# Calculated minimum direct gaps of crystals that contain calcium

The table lists minimum direct gaps for 9 crystals that contain calcium, calculated with PBEsol in VASP 6.6.1. The crystal structures come from an earlier relaxation with PBE. The mean atomic mass is not a calculated result. It follows from the formula.

```
crystal                    mean atomic mass (u)  minimum direct gap (eV)
SrCaSn (Pnma)                              82.1                     0.31
Ba7CaSn8O24 (Pm-3m)                        58.4                     0.42
SrCaPt3O8 (R3m)                            64.7                     0.83
CaMg2HgSe4 (R3m)                           75.6                     0.97
Ca4TaNbAl2O12 (I4/mmm)                     34.0                     1.35
Ca2TiSiO6 (P4/mmm)                         25.2                     2.26
SrCaTi2O6 (Pmm2)                           31.9                     2.32
CaSnO3 (cubic perovskite)                  41.4                     2.34
Ca2ClF3 (R3m)                              28.8                     5.74
```

- The minimum direct gap ranges from 0.31 eV for SrCaSn to 5.74 eV for Ca2ClF3.
- Crystals with a larger minimum direct gap tend to have a lower mean atomic mass.
- Not every pair follows the rule. The minimum direct gap of CaMg2HgSe4 is larger than that of Ba7CaSn8O24, 0.97 eV against 0.42 eV, yet its mean atomic mass, 75.6 u, is higher than that of Ba7CaSn8O24, 58.4 u.